# Computed change in volume per atom, density of states near the Fermi level and distance to the site's neighbours of point defects in crystals that contain tantalum

Listed here are 7 point defects in crystals that contain tantalum, each with its change in volume per atom, density of states near the Fermi level and distance to the site's neighbours as calculated in VASP at the PBEsol level.

| crystal | crystal structure | defect | change in volume (%) | DOS within 0.4 eV of the Fermi level (states/eV per atom) | mean distance to neighbours (Å) |
|---|---|---|---|---|---|
| TiTa2Nb3C6 | Pm | 16.7% Cl | 8.893 | 0.4 | 2.541 |
| Hf4TaC5 | I4/m | 20% Cl | 8.407 | 0.4 | 2.486 |
| TaNbN | Cm | 11.1% S | 3.490 | 0.5 | 2.304 |
| Ti3TaSi4 | Pmmm | 6.25% Sn | 2.202 | 0.6 | 2.855 |
| TaSi4C5 | P3m1 | Lu-doped, cell of 40 atoms | 1.149 | 0.2 | 2.182 |
| ZrTa2C3 | P-3m1 | N-doped, cell of 36 atoms | -0.273 | 0.3 | 2.290 |
| TaPt3 | Pmmn | 8.33% Zn | -0.400 | 0.5 | 2.774 |

The distance to the site's neighbours and the density of states near the Fermi level broadly move together here, with a larger distance to the site's neighbours typically paired with a higher density of states near the Fermi level. One exception to this is TiTa2Nb3C6 with 16.7% Cl, which has a larger distance to the site's neighbours than TaNbN with 11.1% S (2.541 Å against 2.304 Å), yet its density of states near the Fermi level of 0.4 states/eV per atom is lower than the 0.5 states/eV per atom of TaNbN with 11.1% S. For the 4 crystals that contain carbon, the density of states near the Fermi level averages 0.3 states/eV per atom, whereas the other crystals come to 0.5 states/eV per atom on average.